Crystals that contain indium: density of states near the Fermi level, volume per atom and formation energy

So far, 8 crystals that contain indium have been calculated with r2SCAN in the unnamed plane-wave code, and their density of states near the Fermi level, volume per atom and formation energy are listed in the table.

| crystal | DOS within 0.2 eV of the Fermi level (states/eV per atom) | volume per atom (Å³) | formation energy (eV/atom) |
|---|---|---|---|
| In4C3 (R-3m) | 0.0 | 17.0 | 0.8403 |
| InGe (I-4m2) | 0.5 | 22.6 | 0.2321 |
| In2CuAg (P3m1) | 0.3 | 19.8 | 0.1462 |
| InCu2Ag (F-43m) | 0.3 | 15.4 | 0.0798 |
| In4Ag3 (I4/mmm) | 0.3 | 22.0 | 0.0088 |
| MgIn3 (I4/mmm) | 0.4 | 24.3 | −0.0618 |
| Ac3In (P6_3/mmc) | 1.2 | 38.6 | −0.2610 |
| Sc2In (P6_3/mmc) | 1.3 | 23.0 | −0.4843 |

The largest volume per atom in the table belongs to Ac3In, at 38.6 Å³, and the smallest to InCu2Ag, at 15.4 Å³. Looking across the table, volume per atom and density of states near the Fermi level tend to rise together, although the trend is not strict. The trend does not hold for In4C3 and InCu2Ag. Although In4C3 has the larger volume per atom (17.0 Å³ against 15.4 Å³), its density of states near the Fermi level is lower: 0.0 states/eV per atom against 0.3 states/eV per atom. Averaged over the 3 crystals that contain silver, the volume per atom is 19.1 Å³, compared with 25.1 Å³ for all others.